All values in the table were calculated with PET-OMAD-S in UPET and give the defect formation energy and maximum shift of a host atom of 12 point defects in crystals that contain scandium.

```
crystal	crystal structure	defect	defect formation energy (eV)	max. shift of a host atom (Å)
ScRh3B	Pm-3m	Rh-on-Sc antisite, cell of 40 atoms	5.20	0.07
Sc3AlN4	Pm-3m	N vacancy (next to 6 Sc), cell of 31 atoms	4.20	0.06
LaScIr4	F-43m	Sc vacancy, cell of 23 atoms	3.03	0.35
Sc5InN6	C2/m	N vacancy (next to 1 In and 5 Sc), cell of 35 atoms	2.95	0.42
ScHf2C3	P-3m1	Sc-on-Hf antisite, cell of 24 atoms	1.58	0.02
YSc4N5	Immm	Y-on-Sc antisite (site 1 of 2), cell of 30 atoms	0.68	0.07
YSc2N3	P-3m1	H interstitial, cell of 25 atoms	0.55	0.10
ScAlAsP	Pmn2_1	Al interstitial, cell of 33 atoms	-0.23	0.47
ScTaB4	Pmmm	Sc-on-Ta antisite, cell of 24 atoms	-0.36	0.00
ScAl2InN4	P2/m	Sc-on-Al antisite (site 1 of 2), cell of 32 atoms	-1.23	0.09
ScInCu2O4	P-3m1	Sc-on-Cu antisite, −1% biaxial strain in the (0001) plane, cell of 32 atoms	-1.84	0.18
Sc2AlGaN4	R3m	Sc-on-Ga antisite, cell of 32 atoms	-3.67	0.06
```

In this set, the maximum shift of a host atom does not follow the defect formation energy in any clear way. The defect formation energy ranges from −3.67 eV for the Sc-on-Ga antisite in Sc2AlGaN4 to 5.20 eV for the Rh-on-Sc antisite in ScRh3B.